The following table collects the calculated defect formation energy and density of states near the Fermi level of 9 point defects in crystals that contain phosphorus. The calculations were carried out in Quantum ESPRESSO 7.5 at the PBEsol level.

| crystal | crystal structure | defect | defect formation energy (eV) | DOS within 0.4 eV of the Fermi level (states/eV per atom) |
|---|---|---|---|---|
| ZnGeAsP | R3m | Zn vacancy, cell of 27 atoms | 2.47 | 0.20 |
| CaCo2P2 | I4/mmm | P-on-Co antisite, cell of 25 atoms | 2.80 | 0.59 |
| NiMoP | P-62m | Mo vacancy, cell of 26 atoms | 0.77 | 0.60 |
| Tl2Pt10AsP | Pmmm | Pt interstitial, cell of 29 atoms | 2.59 | 0.36 |
| Ga2PN | P3m1 | Ga-on-P antisite, cell of 36 atoms | 1.78 | 0.09 |
| TaNbAsP | Imm2 | As-on-Ta antisite, cell of 36 atoms | 3.68 | 0.31 |
| Al4Ga2PN5 | P3m1 | N interstitial, cell of 37 atoms | -0.74 | 0.08 |
| AlB2PN2 | Imm2 | N vacancy (next to 4 B), cell of 29 atoms | 4.14 | 0.21 |
| Al3Ga3PN5 | P3m1 | Al interstitial, cell of 37 atoms | 3.21 | 0.11 |

Within this table, the density of states near the Fermi level and the defect formation energy show no clear relation. The defects are neutral, and their energies refer to atoms exchanged with the pure elements.